The table lists 18 films that contain barium together with their mean nearest-neighbour distance and surface energy. All values were calculated with PET-OMat-S in UPET.

```
crystal         crystal structure    film  mean nearest-neighbour distance (Å)  surface energy (J/m²)
BaNiO3(11-20)              P6_3mc   8.4 Å                                2.032                  0.898
BaSn2PbO6(100)              I-42m   5.8 Å                                2.119                  0.652
BaFe2S3(110)                 Cmcm  13.6 Å                                2.362                  0.191
BaPd2As2(100)              I4/mmm   9.0 Å                                2.666                  0.514
BaYAs(100)                 I4/mmm   6.7 Å                                3.137                  0.122
BaCl2(001)                   Pnma   4.7 Å                                3.071                  0.121
CsBaI3(001)                  Pnma  10.1 Å                                3.536                  0.118
BaMg2Ge2(100)              I4/mmm   4.6 Å                                2.744                  0.665
BaSn(001)                    Cmcm   9.5 Å                                3.307                  0.465
BaNi2As2(001)                C2/m   3.9 Å                                2.480                  0.548
BaNi2AsP(100)                I4mm   7.9 Å                                2.442                  0.592
BaCoNiAs2(100)              I-4m2   8.1 Å                                2.511                  0.595
BaFe2AsP(100)                I4mm   7.7 Å                                2.456                  1.076
BaZrPI(11-20)                 R3m   4.1 Å                                2.772                  0.501
BaCoCuAs2(100)              I-4m2   4.1 Å                                2.475                  0.579
Ba2Si(111)           antifluorite  13.9 Å                                3.495                  0.266
BaGa2As2(010)              P2_1/c  10.1 Å                                2.613                  0.684
BaGe2(110)               I4_1/amd   8.3 Å                                2.778                  0.453
```

The surface energy ranges from 0.118 J/m² for CsBaI3(001) to 1.076 J/m² for BaFe2AsP(100). So BaFe2AsP(100) has the highest value, and CsBaI3(001) has the lowest. Compare any two crystals in the table. In most cases, the one with the larger mean nearest-neighbour distance has the lower surface energy. An example against the trend is BaMg2Ge2(100) compared with BaFe2S3(110). With 2.744 Å against 2.362 Å, BaMg2Ge2(100) has the larger mean nearest-neighbour distance. Its surface energy, however, is higher: 0.665 J/m² against 0.191 J/m².